The table gives formation energy, band gap and volume per atom for 12 crystals that contain lanthanum, calculated with PBEsol+D3 in SIESTA 5.4.2.

| crystal | structure | formation energy (eV/atom) | band gap (eV) | volume per atom (Å³) |
|---|---|---|---|---|
| La2O3 | P-3m1 | −3.61 | 3.80 | 15.8 |
| LaAlO3 | R-3c | −3.58 | 3.78 | 10.7 |
| KLaSn2O6 | I-42m | −2.24 | 1.38 | 13.4 |
| LaB2BrO4 | P-1 | −2.91 | 3.65 | 13.5 |
| LaAlSe3 | R-3c | −1.39 | 0.70 | 23.4 |
| KLaSn2O6 | Fm-3m | −2.23 | 0.98 | 13.5 |
| LaAuO2 | R-3m | −2.23 | 2.66 | 18.9 |
| LaAlS3 | R-3c | −1.79 | 1.26 | 20.0 |
| KLaSn2O6 | P4/mmm | −2.35 | 1.06 | 13.6 |
| La2AsN | P4/mmm | −1.23 | 0.00 | 23.4 |
| La2B4BrClO8 | P1 | −2.93 | 4.12 | 13.2 |
| LaB2ClO4 | P-1 | −2.95 | 4.61 | 13.0 |

The smallest band gap is that of La2AsN, 0.00 eV. The largest is that of LaB2ClO4, 4.61 eV. A higher formation energy tends to go with a smaller band gap, though not in every case.

One exception: LaAuO2 has a higher formation energy than KLaSn2O6 (P4/mmm), −2.23 eV/atom against −2.35 eV/atom, but a larger band gap, 2.66 eV against 1.06 eV. The same holds for La2B4BrClO8 compared with LaAlO3. The formation energy of La2B4BrClO8, −2.93 eV/atom, is higher than the −3.58 eV/atom of LaAlO3, yet its band gap, 4.12 eV, is larger than 3.78 eV. Among the crystals, the 3 that contain boron average 4.13 eV in band gap. The others average 1.74 eV.